# Calculated maximum gap near the Fermi level and substitution energy of bromine-doped crystals that contain sulfur

The table lists maximum gap near the Fermi level and substitution energy for 9 bromine-doped crystals that contain sulfur. All values were obtained from r2SCAN calculations in VASP 6.6.1.

```
crystal       crystal structure                      defect  max. gap near the Fermi level (eV)  substitution energy (eV)
Ag2HgGeTe3S                  Cm  Br-doped, cell of 32 atoms                                0.23                     0.144
CdAg2SnSe2S2               Fmm2  Br-doped, cell of 32 atoms                                0.26                     0.298
Cr2S3                       R-3  Br-doped, cell of 30 atoms                                0.53                     0.384
CdS2                       Pa-3  Br-doped, cell of 24 atoms                                0.70                     0.384
In2S3                      R-3c  Br-doped, cell of 30 atoms                                0.81                     0.401
SnS                        Pnma  Br-doped, cell of 32 atoms                                0.99                     0.621
Cd8Se3S5                   P3m1  Br-doped, cell of 48 atoms                                1.02                     0.747
Mg3TeSeS                   Imm2  Br-doped, cell of 30 atoms                                2.41                     2.036
CuCSN                       R3m  Br-doped, cell of 32 atoms                                1.27                     3.372
```

The data show a tendency for maximum gap near the Fermi level to be larger where substitution energy is higher. For Br-doped CuCSN and Br-doped Mg3TeSeS, the trend is reversed: 3.372 eV against 2.036 eV in substitution energy, but 1.27 eV against 2.41 eV in maximum gap near the Fermi level, so the maximum gap near the Fermi level of Br-doped CuCSN is smaller. We find the lowest substitution energy for Br-doped Ag2HgGeTe3S, 0.144 eV, and the highest for Br-doped CuCSN, 3.372 eV.

Here the defects carry no charge, and their energies assume atoms are exchanged with the pure elements.